### Calculated density and minimum optical phonon frequency of crystals of two elements

Below are 7 crystals of two elements with their density and minimum optical phonon frequency. Each value was computed in SIESTA at the PBEsol level.

| crystal | structure | density (g/cm³) | min. optical phonon at Γ (cm⁻¹) |
|---|---|---|---|
| PdTe2 | Pa-3 | 8.26 | 61 |
| TaB2 | P6/mmm | 12.39 | 410 |
| HfO2 | P3_221 | 4.83 | 12 |
| WSe3 | P-1 | 7.84 | 35 |
| Si7Ge | P-43m | 2.70 | 107 |
| Pb2Bi | P6/mmm | 11.21 | -30 |
| TaW | Cmme | 18.22 | 93 |

Of all entries, TaW shows the highest density, 18.22 g/cm³. At the other end is Si7Ge, with 2.70 g/cm³. The density gives no useful guide to the minimum optical phonon frequency for these crystals. The minus sign on a frequency marks it as imaginary. One imaginary frequency is enough to show that the structure is unstable in this form.